Work function, band gap and surface energy of films with (010) faces that contain sulfur

The table collects PBE results from CP2K 2026.2 for the work function, band gap and surface energy of 7 films with (010) faces that contain sulfur.

| crystal | crystal structure | film | work function (eV) | band gap (eV) | surface energy (J/m²) |
|---|---|---|---|---|---|
| ZrCS(010) | C2/m | 5.4 Å | 3.861 | 0.0 | 1.175 |
| Sb2As2Te3S3(010) | C2/m | 6.0 Å | 4.647 | 0.0 | 0.289 |
| Pt2TeSe2S(010) | Cm | 5.7 Å | 5.044 | 0.0 | 0.790 |
| Pb6Se5S(010) | C2/m | 6.6 Å | 4.368 | 0.0 | 0.504 |
| TiNbS4(010) | Cmmm | 8.4 Å | 5.222 | 0.0 | 0.281 |
| NaY2ScS4(010) | C2/m | 5.8 Å | 2.728 | 0.0 | 0.962 |
| CoMo2S4(010) | C2/m | 8.0 Å | 4.867 | 0.0 | 0.933 |

The highest surface energy belongs to ZrCS(010), with 1.175 J/m². At the other end, the surface energy of TiNbS4(010) is lowest, with 0.281 J/m². A higher surface energy largely goes together with a smaller work function, though not for every pair of crystals. Compared with Sb2As2Te3S3(010), Pt2TeSe2S(010) has a higher surface energy (0.790 J/m² against 0.289 J/m²) but a larger work function (5.044 eV against 4.647 eV), contrary to the trend. CoMo2S4(010) and Pb6Se5S(010) form a further counterexample. Although CoMo2S4(010) has the higher surface energy (0.933 J/m² versus 0.504 J/m²), it has a larger work function, with 4.867 eV against 4.368 eV for Pb6Se5S(010).